I ran PBEsol calculations in VASP 6.6.1 for 6 crystals of space group Pmm2 that contain bromine, and the table gives the resulting degree of spin polarisation near the Fermi level, net spin moment per atom and Fermi velocity.

<table>
<tr><th>crystal</th><th>degree of spin polarisation (%)</th><th>net moment per atom (μB)</th><th>mean Fermi velocity (×10⁵ m/s)</th></tr>
<tr><td>CaTiAsBr</td><td>71.2</td><td>0.436</td><td>2.64</td></tr>
<tr><td>MgTiPBr</td><td>73.8</td><td>0.473</td><td>1.41</td></tr>
<tr><td>MgVPBr</td><td>93.5</td><td>0.748</td><td>2.18</td></tr>
<tr><td>CaVAsBr</td><td>99.7</td><td>0.750</td><td>2.78</td></tr>
<tr><td>MgCrPBr</td><td>100.0</td><td>1.000</td><td>2.81</td></tr>
<tr><td>CaMnAsBr</td><td>28.1</td><td>1.220</td><td>2.96</td></tr>
</table>

Of all the crystals in the table, CaMnAsBr came out with the largest net spin moment per atom, 1.220 μB, while CaTiAsBr came out with the smallest net spin moment per atom, 0.436 μB. Crystals with a larger net spin moment per atom mostly had a higher Fermi velocity as well. MgTiPBr and CaTiAsBr did not fit this. The net spin moment per atom of MgTiPBr was larger (0.473 μB against 0.436 μB), but its Fermi velocity was lower, 1.41 ×10⁵ m/s against 2.64 ×10⁵ m/s.